### Results for films with (001) faces: ionisation energy, band gap and electron affinity

The following 9 films with (001) faces were calculated with LDA. The program was CP2K. The table shows their ionisation energy, band gap and electron affinity.

```
crystal	crystal structure	film	ionisation energy (eV)	band gap (eV)	electron affinity (eV)
NaAsF6(001)	–	8 Å, F at the surface	9.89	5.2	4.689
KCl(001)	rock salt	15.6 Å	6.43	5.0	1.395
CdCl2(001)	Pnnm	7.8 Å	7.72	2.6	5.143
Si(001)	diamond	5.4 Å, H-capped	5.42	2.0	3.466
Ti2SeO3(001)	–	9 Å, Se at the surface	6.65	1.5	5.147
Ge(001)	diamond	10.0 Å, H-capped	4.49	1.3	3.164
SnO2(001)	Fd-3m	9.0 Å	6.73	1.1	5.594
GeSn(001)	Pmma	6.2 Å, H-capped	4.99	0.9	4.080
SiGe(001)	Pmma	16.5 Å, H-capped	4.37	0.8	3.616
```

On the whole, the ionisation energy is higher where the band gap is larger. This is a tendency, not a law. Compare Si(001) and SnO2(001). The band gap of Si(001) is larger, at 2.0 eV against 1.1 eV. Yet its ionisation energy is lower: 5.42 eV against 6.73 eV.